Calculated values of minimum direct gaps for 9 crystals of space group Pm-3m that contain oxygen are collected in the table. The calculations used HSE06@PBE in GPAW 26.7.0. The crystal structures were relaxed beforehand with another method, PBEsol. The mean atomic mass is not a result of the calculations but follows directly from the formula.

<table>
<tr><th>crystal</th><th>mean atomic mass (u)</th><th>minimum direct gap (eV)</th></tr>
<tr><td>K3IO</td><td>52</td><td>2.6</td></tr>
<tr><td>Li3BrO</td><td>23</td><td>6.0</td></tr>
<tr><td>K3AuO</td><td>66</td><td>1.9</td></tr>
<tr><td>Na3AgO</td><td>39</td><td>1.4</td></tr>
<tr><td>Li3OF</td><td>11</td><td>7.3</td></tr>
<tr><td>K3BrO</td><td>43</td><td>2.4</td></tr>
<tr><td>Na3IO</td><td>42</td><td>3.7</td></tr>
<tr><td>Mg3ZnO4</td><td>25</td><td>5.2</td></tr>
<tr><td>Mg3CdO4</td><td>31</td><td>4.8</td></tr>
</table>

The mean atomic mass and the minimum direct gap tend to move in opposite directions: a crystal whose mean atomic mass is higher usually has a smaller minimum direct gap. K3IO runs against this: its mean atomic mass is higher than that of Na3AgO (52 u against 39 u), yet its minimum direct gap, 2.6 eV, is larger than the 1.4 eV of Na3AgO.

Taking the 3 crystals that contain potassium as one group, their mean minimum direct gap is 2.3 eV, against 4.7 eV for the rest. At the top of the range, Li3OF reaches a minimum direct gap of 7.3 eV. At the bottom stands Na3AgO with 1.4 eV.